This table collects PET-OMAD-S results for the surface energy and mean nearest-neighbour distance of 8 films with (11-20) faces. I performed the calculations with UPET 0.3.1.

| crystal | crystal structure | film | surface energy (J/m²) | mean nearest-neighbour distance (Å) |
|---|---|---|---|---|
| VSiC2(11-20) | R3m | 7.7 Å | 2.3 | 1.8566 |
| HfSi(11-20) | NiAs type | 3.7 Å | 1.6 | 2.6231 |
| CuAuSn2(11-20) | P-3m1 | 4.3 Å | 0.8 | 2.5938 |
| GaAlAs2(11-20) | R3m | 16.1 Å | 0.7 | 2.4442 |
| SrIn2As2(11-20) | P6_3/mmc | 8.6 Å | 0.7 | 2.6923 |
| Ge2SnPb(11-20) | R3m | 6.7 Å | 0.6 | 2.7114 |
| CdS(11-20) | NiAs type | 15.3 Å | 0.4 | 2.6287 |
| Sn2TeSe(11-20) | R-3m | 4.3 Å | 0.2 | 2.7982 |

I observe a tendency for the mean nearest-neighbour distance to decrease as the surface energy increases, with some exceptions. An exception is found for HfSi(11-20) and GaAlAs2(11-20): the surface energy of HfSi(11-20) is higher (1.6 J/m² against 0.7 J/m²), yet its mean nearest-neighbour distance is larger (2.6231 Å against 2.4442 Å). The 3 crystals that contain tin have a mean surface energy of 0.5 J/m², against 1.1 J/m² for the rest.